Below you'll find 17 crystals of space group C2/m with their density, volume per atom and minimum direct gap. These are calculated values. The method was rev-vdW-DF2, run in CP2K 2026.2.

```
crystal     density (g/cm³)  volume per atom (Å³)  minimum direct gap (eV)
NaN3                   1.91                  14.1                      4.4
ZrHfO4                 6.65                  13.9                      4.2
Ba2TaBiO6              7.83                  16.1                      2.7
TaPb2BiO6              9.69                  15.4                      2.3
GeSn3O4                5.59                  18.3                      2.0
Sc2Al2InN5             5.16                  10.6                      1.6
YSc2In2N5              6.25                  12.7                      1.5
Sc3InN4                5.39                  11.8                      1.5
InSe                   5.90                  27.3                      1.0
ZrHf3S8                5.65                  21.6                      0.9
PtSnSe3S               6.95                  23.2                      0.7
Ti2Sn3S10              3.92                  21.8                      0.7
GaCuCl4                3.58                  21.3                      0.5
HfSn2S6                4.87                  23.0                      0.5
Nb2Sn3S10              4.23                  22.6                      0.5
ZrHfSe4                6.37                  25.5                      0.3
SiGe4                  4.54                  23.3                      0.2
```

NaN3 comes out with the largest minimum direct gap, 4.4 eV. At the other end is SiGe4, with 0.2 eV. Minimum direct gap and volume per atom mostly move in opposite directions. Where the minimum direct gap is larger, the volume per atom is usually smaller. Against this, InSe has a larger minimum direct gap than GaCuCl4 (1.0 eV against 0.5 eV). Its volume per atom, 27.3 Å³, is larger than that of GaCuCl4, 21.3 Å³. The mean minimum direct gap is 2.8 eV for the 4 crystals that contain oxygen. It is 1.1 eV for all others.